### Films with (11-20) faces that contain nitrogen: ionisation energy, mean nearest-neighbour distance and minimum direct gap

Using CP2K at the PBE level, we obtain the ionisation energy, mean nearest-neighbour distance and minimum direct gap for 10 films with (11-20) faces that contain nitrogen. The table below summarizes them.

| crystal | crystal structure | film | ionisation energy (eV) | mean nearest-neighbour distance (Å) | minimum direct gap (eV) |
|---|---|---|---|---|---|
| ScInN2(11-20) | R-3m | 6.6 Å | 4.39 | 2.13 | 0.368 |
| Ga2AsN(11-20) | R3m | 7.1 Å | 4.91 | 2.07 | 0.604 |
| Ga5In3Sb2N10(11-20) | – | 8 Å, Sb at the surface | 4.99 | 1.98 | 1.357 |
| Ga5In3As2N10(11-20) | – | 8 Å, As at the surface | 5.11 | 1.97 | 1.198 |
| AlBN2(11-20) | P3m1 | 8.6 Å | 5.18 | 1.60 | 2.784 |
| AlBPN(11-20) | P3m1 | 7.9 Å | 5.28 | 1.72 | 1.748 |
| In2PN(11-20) | P3m1 | 7.8 Å | 5.29 | 2.24 | 0.688 |
| Al2PN(11-20) | P3m1 | 6.9 Å | 5.46 | 1.97 | 1.543 |
| Al2Ga5In3N10(11-20) | – | 8 Å, Al at the surface | 5.62 | 1.93 | 1.033 |
| BN(11-20) | wurtzite | 7.7 Å | 6.62 | 1.50 | 4.241 |

The table shows a general tendency for the minimum direct gap to drop as the mean nearest-neighbour distance grows. Compare Ga5In3Sb2N10(11-20) with Al2Ga5In3N10(11-20). The mean nearest-neighbour distance of Ga5In3Sb2N10(11-20) is larger (1.98 Å against 1.93 Å), while its minimum direct gap is larger (1.357 eV against 1.033 eV). Among these crystals, In2PN(11-20) has the largest mean nearest-neighbour distance, 2.24 Å, and BN(11-20) the smallest, 1.50 Å.